Calculated formation energy, lattice parameter c and lattice parameter b of 6 crystals of space group Cmme that contain antimony. Method PBE, program VASP.

| crystal | formation energy (eV/atom) | c (Å) | b (Å) |
|---|---|---|---|
| ScGeSbS4 | -0.71 | 7.7257 | 10.655 |
| ScGeSbSe4 | -0.64 | 8.0677 | 11.106 |
| ScGeSbTe4 | -0.38 | 8.6092 | 11.854 |
| Cd3SbAs | 0.08 | 6.8439 | 9.781 |
| Cd3SbP | 0.10 | 6.7857 | 9.884 |
| Cd3BiSb | 0.12 | 7.1260 | 10.204 |

- Lattice parameter c ranges from 6.7857 Å for Cd3SbP to 8.6092 Å for ScGeSbTe4.
- Crystals with a larger lattice parameter c mostly have a larger lattice parameter b.
- For Cd3SbAs the lattice parameter c is larger than for Cd3SbP (6.8439 Å, 6.7857 Å), but the lattice parameter b is smaller (9.781 Å, 9.884 Å).
- With one element replaced down its group (ScGeSbS4 7.7257 Å, ScGeSbSe4 8.0677 Å, ScGeSbTe4 8.6092 Å), lattice parameter c goes up at each step.